Calculated maximum atomic spin moments of crystals that contain oxygen

For this report I calculated the maximum atomic spin moments of 8 crystals that contain oxygen, using MS2 in VASP, and the results are gathered in the table below. The crystal structures had already been relaxed with LDA before these calculations were done. It should be said that the mean atomic mass is taken from the formula and is not an output of the calculations.

| crystal | structure | max. spin moment of an atom (μB) | mean atomic mass (u) |
|---|---|---|---|
| ScTiO3 | R3c | 0.8 | 28.2 |
| Ba3Fe2O6 | I4/mmm | 1.0 | 56.3 |
| SrRuO3 | cubic perovskite | 1.3 | 47.3 |
| SrRuO3 | I4/mcm | 1.4 | 47.3 |
| La2TiMnO6 | Fm-3m | 1.4 | 47.7 |
| Sr2ZrRuO6 | P4/mcc | 1.4 | 46.4 |
| La2TiVO6 | Fm-3m | 1.8 | 47.3 |
| FeO | I-4m2 | 3.0 | 35.9 |

I could not find a clear connection between the mean atomic mass and the maximum atomic spin moment in these results.